### Films with (010) faces that contain tungsten: density of states near the Fermi level and mean nearest-neighbour distance

For 6 films with (010) faces that contain tungsten, I give the density of states near the Fermi level and mean nearest-neighbour distance below. These are calculated values, obtained with PBEsol as implemented in VASP 6.6.1.

| crystal | crystal structure | film | DOS within 0.2 eV of the Fermi level (states/eV per atom) | mean nearest-neighbour distance (Å) |
|---|---|---|---|---|
| WMoSi4(010) | Cmmm | 7.8 Å | 0.5 | 2.5247 |
| W3Mo(010) | P2_1/m | 8.9 Å | 0.7 | 2.6639 |
| W5Mo(010) | Cmmm | 8.9 Å | 0.7 | 2.6671 |
| TiAl4W(010) | Amm2 | 5.7 Å | 0.8 | 2.6802 |
| NbW4(010) | Fmmm | 6.7 Å | 0.9 | 2.6983 |
| WMoO5(010) | Amm2 | 3.7 Å | 0.3 | 1.8471 |

Where the density of states near the Fermi level is higher, the mean nearest-neighbour distance is usually larger too. The mean nearest-neighbour distance is largest for NbW4(010) and smallest for WMoO5(010), at 2.6983 Å and 1.8471 Å respectively.